# Films with (100) faces compared by work function, density of states near the Fermi level and maximum atomic spin moment

We calculate the work function, density of states near the Fermi level and maximum atomic spin moment of 8 films with (100) faces with PBE, using GPAW 26.7.0, and collect the results in the table below.

| crystal | crystal structure | film | work function (eV) | DOS within 0.2 eV of the Fermi level (states/eV per atom) | max. spin moment of an atom (μB) |
|---|---|---|---|---|---|
| FeCo(100) | C2/m | 12.7 Å | 4.04 | 0.93 | 2.92 |
| MnCuSb(100) | – | 8 Å, Mn at the surface | 4.22 | 0.77 | 3.61 |
| MnFe6(100) | C2/m | 13.3 Å | 4.23 | 1.05 | 2.71 |
| MnGaGe(100) | P4/nmm | 3.9 Å | 4.39 | 0.63 | 3.06 |
| MnFeGe4(100) | I422 | 8.9 Å | 4.51 | 0.71 | 2.62 |
| MnP(100) | – | 8 Å, P at the surface | 4.84 | 0.68 | 2.45 |
| Ni4Pt3(100) | C2/m | 16.0 Å | 5.20 | 1.58 | 0.90 |
| PtRuO4(100) | Cmmm | 9.7 Å | 6.24 | 0.59 | 0.30 |

- The maximum atomic spin moment ranges from 0.30 μB for PtRuO4(100) to 3.61 μB for MnCuSb(100).
- A larger maximum atomic spin moment largely goes together with a smaller work function, though not for every pair of crystals.
- The tendency does not hold for MnCuSb(100) and FeCo(100). With a maximum atomic spin moment of 3.61 μB, MnCuSb(100) exceeds FeCo(100) (2.92 μB) in this respect, but its work function of 4.22 eV is larger than that of FeCo(100), which is 4.04 eV.